Here we look at 12 point defects in crystals that contain silicon. For each one, the table gives the density of states near the Fermi level and outward shift of the neighbours as calculated with PBEsol using the unnamed code.

\begin{tabular}{lrrrr}
\hline
crystal & crystal structure & defect & DOS within 0.4 eV of the Fermi level (states/eV per atom) & mean outward shift of neighbours (Å) \\
\hline
Si3Ge3SnC & Pmm2 & Ge vacancy (next to 2 Si and 2 Sn), cell of 31 atoms & 0.2 & -0.432 \\
UOs2Si2 & I4/mmm & Os vacancy, cell of 29 atoms & 1.2 & -0.271 \\
Ti3PtSi4 & Pm & Pt vacancy, cell of 31 atoms & 0.6 & -0.216 \\
VSiC2 & P3m1 & C vacancy (site 4 of 6), cell of 47 atoms & 0.4 & -0.178 \\
Si2Ge3C & P3m1 & Si-on-Ge antisite (next to 1 C), cell of 54 atoms & 0.1 & -0.040 \\
SiGe2Sn & P3m1 & Si-on-Ge antisite (site 4 of 4), cell of 32 atoms & 0.2 & -0.040 \\
TiSi2 & Cmcm & Si vacancy (8-fold site), cell of 29 atoms & 0.3 & -0.033 \\
Ti3NbSi3Ge & Pm & Si vacancy (site 2 of 3), cell of 31 atoms & 0.7 & -0.028 \\
ThLaPt4Si4 & Cmmm & Si vacancy (site 2 of 2), cell of 29 atoms & 0.5 & 0.000 \\
WMoSi2Ge2 & Amm2 & Ge-on-Si antisite (next to 3 Ge, 3 Mo, 2 Si and 2 W), cell of 36 atoms & 0.2 & 0.023 \\
ThOsSi3 & I4mm & Si vacancy (5-fold site), cell of 24 atoms & 0.4 & 0.101 \\
BaPtSi3 & I4mm & Si vacancy (5-fold site), cell of 24 atoms & 0.3 & 0.324 \\
\hline
\end{tabular}

The largest outward shift of the neighbours belongs to the Si vacancy in BaPtSi3, at 0.324 Å. At the other end sits the Ge vacancy in Si3Ge3SnC, whose outward shift of the neighbours of -0.432 Å is the smallest in the table. Comparing outward shift of the neighbours and density of states near the Fermi level in this table, no clear relation between the two appears. Of the crystals listed, 3 contain carbon. Their mean outward shift of the neighbours is -0.217 Å, while the others have a mean of -0.016 Å.